The table lists the lattice parameter a and lattice parameter b of 6 crystals of space group P1 that contain tellurium. I calculated all values with PBE in CP2K 2026.2.

| crystal | a (Å) | b (Å) |
|---|---|---|
| HfSn3TeSe2S5 | 7.5309 | 7.65 |
| Hf2Sn2TeSe2S5 | 7.5497 | 7.46 |
| ZrSnTeS3 | 6.0443 | 6.26 |
| GeSnSb4Te8 | 6.2945 | 7.50 |
| GeSnTeSe | 6.2233 | 6.25 |
| SnPbTeSe | 6.4284 | 6.43 |

The lattice parameter a is largest for Hf2Sn2TeSe2S5 (7.5497 Å) and smallest for ZrSnTeS3 (6.0443 Å). Crystals with a larger lattice parameter a mostly have a larger lattice parameter b as well. An exception to this is Hf2Sn2TeSe2S5. Its lattice parameter a (7.5497 Å) is larger than that of HfSn3TeSe2S5 (7.5309 Å), yet its lattice parameter b (7.46 Å) is smaller than the 7.65 Å of HfSn3TeSe2S5. The mean lattice parameter a is 7.0416 Å for the 3 crystals that contain sulfur and 6.3154 Å for all other crystals in the table.